A table of density and mean nearest-neighbour distance for crystals that contain copper

For 9 crystals that contain copper, the density and mean nearest-neighbour distance were calculated with PET-OMat-S+D3(BJ). The calculations were done in UPET. The table shows the results. The mean atomic mass column was not calculated. It comes from the formula of each crystal.

```
crystal     structure  mean atomic mass (u)  density (g/cm³)  mean nearest-neighbour distance (Å)
CuBiSeO        P4/nmm                  91.9             9.01                                2.412
GaInCu2O4        Pnnm                  47.0             6.25                                1.903
Cu2GePbSe4        I-4                  90.4             6.00                                2.482
BaCu2S2        I4/mmm                  65.7             5.91                                2.544
CuBiSCl2         Cmcm                  75.1             5.89                                2.543
SrCu2B2O6      I4/mcm                  30.2             4.06                                1.590
AlCuBr2Cl2         Cm                  53.5             3.87                                2.392
Li3CuO3      P4_2/mnm                  18.9             3.34                                1.862
AlCuCl4          P2/m                  38.7             3.13                                2.344
```

BaCu2S2 has a mean nearest-neighbour distance of 2.544 Å. This is the largest mean nearest-neighbour distance in the table. SrCu2B2O6 has the smallest mean nearest-neighbour distance, at 1.590 Å. Crystals with a larger mean nearest-neighbour distance tend to have a higher mean atomic mass as well. This is a general trend and not a strict rule.

One exception can be seen when BaCu2S2 is compared with CuBiSeO. BaCu2S2 has the larger mean nearest-neighbour distance, 2.544 Å against 2.412 Å. But its mean atomic mass is lower, 65.7 u against 91.9 u. In mean nearest-neighbour distance, CuBiSeO and AlCuBr2Cl2 are very close, at 2.412 Å and 2.392 Å. In mean atomic mass, they are far apart, at 91.9 u and 53.5 u.